**Density, shear modulus and formation energy of crystals that contain tellurium**

The unnamed code was used with PBE+D3(BJ) for all entries. The table holds density, shear modulus and formation energy. It covers 7 crystals that contain tellurium.

```
crystal      structure  density (g/cm³)  shear modulus (GPa)  formation energy (eV/atom)
Ga4Te3Se         P-6m2              5.4                   17                      −0.352
Ga3InTe4          P3m1              5.5                   17                      −0.286
Mo4Te3Se3S2       P3m1              7.2                   41                      −0.566
ZrHf2Te3Se3       P3m1              7.4                   24                      −1.081
Ni2TeSe           P4mm              7.5                   31                      −0.206
Bi3Te2S          P-3m1              8.1                   22                      −0.232
W2Mo2TeSe7        P3m1              8.5                   43                      −0.557
```

Compare the density with the shear modulus. Crystals with a higher density mostly have a higher shear modulus too. This is a tendency, not a rule. An exception is Bi3Te2S compared with Mo4Te3Se3S2. Its density is higher: 8.1 g/cm³ versus 7.2 g/cm³. Its shear modulus is lower: 22 GPa versus 41 GPa.